### Work function and density of states near the Fermi level for films that contain nickel

Below are work function and density of states near the Fermi level of 9 films that contain nickel, all computed with PW91 in SIESTA 5.4.2. Structural relaxation used a different method, PBE.

```
crystal	crystal structure	film	work function (eV)	DOS within 0.2 eV of the Fermi level (states/eV per atom)
Ni3Pt(111)	Cu3Au type	4.2 Å	4.97	1.84
NiRuSi4(101)	P4/mmm	6.4 Å	4.93	0.44
CoNiSi4(101)	P4/mmm	12.4 Å	4.88	0.27
NiSi(001)	P2_13	9.0 Å	4.63	0.34
NiRu(10-10)	R-3m	6.1 Å	4.58	1.84
Ni3Sn2(001)	Pnma	4.1 Å	4.34	0.98
VNiPt(010)	Imm2	7.3 Å	4.29	1.29
Zr2Ni(101)	I4/mcm	4.1 Å	2.91	1.24
Sc2Ni2Sn(100)	P4/mbm	7.1 Å	2.84	0.75
```

The work function does not follow the density of states near the Fermi level in any clear way.